For 9 crystals of space group Pm that contain nitrogen, the volumes per atom were calculated with PBEsol in VASP, and the results are collected in the following table. The column of mean atomic masses is derived from the formulae and does not depend on the calculations. Calculations of this kind do not show whether all of these crystals can be made, and some of them exist only on paper.

```
crystal,mean atomic mass (u),volume per atom (Å³)
Al7BN8,19.5,9.87
Zr4HfTiN6,56.3,11.34
YSc3Al2N6,30.1,11.35
HfSi3Ge2N8,37.1,12.06
Zr2CN,52.1,12.28
Sc2GaAsN4,36.3,13.12
In4PN3,66.5,17.64
GaInAsN,68.4,18.82
In4AsPN2,74.1,20.69
```

In general, a higher mean atomic mass is accompanied by a larger volume per atom, although the relation is not strict. The tendency does not hold for Zr4HfTiN6 and Sc2GaAsN4. Here Zr4HfTiN6 has the higher mean atomic mass (56.3 u, against 36.3 u for Sc2GaAsN4), but its volume per atom, 11.34 Å³, is smaller than the 13.12 Å³ found for Sc2GaAsN4. Averaged over the 3 crystals that contain indium, the volume per atom amounts to 19.05 Å³. For the rest of the table the corresponding mean is 11.67 Å³. The volume per atom ranges from 9.87 Å³ for Al7BN8 to 20.69 Å³ for In4AsPN2.